We look at the lattice parameter a, lattice parameter b and formation energy of 11 crystals of space group Pmmm. The numbers are calculated, not measured. The method is optB88-vdW, and the program is VASP.

| crystal | a (Å) | b (Å) | formation energy (eV/atom) |
|---|---|---|---|
| NiPdPt2 | 2.76 | 3.790 | −0.0410 |
| FeNiPt2 | 2.72 | 3.684 | −0.1761 |
| Al4CoNi2Ir | 2.92 | 5.807 | −0.7166 |
| AlCuAgPt | 3.62 | 3.889 | −0.3633 |
| Al4CoNi2Cu | 2.87 | 5.771 | −0.5336 |
| CoNiPt2 | 2.71 | 3.674 | −0.0924 |
| TaVW2 | 3.17 | 4.477 | −0.0620 |
| ZnSnB4 | 3.11 | 3.930 | 0.4950 |
| Ti2SiGe | 3.66 | 3.764 | −0.4411 |
| TiTaW2 | 3.19 | 4.513 | −0.0331 |
| TaW2Mo | 3.21 | 4.517 | −0.1113 |

- ZnSnB4 has the highest formation energy here, 0.4950 eV/atom. Al4CoNi2Ir has the lowest, −0.7166 eV/atom.
- The formation energy does not follow the lattice parameter b in any clear way. Neither rises nor falls with the other.
- AlCuAgPt and ZnSnB4 have nearly the same lattice parameter b: 3.889 Å and 3.930 Å. Their formation energy differs clearly: −0.3633 eV/atom against 0.4950 eV/atom.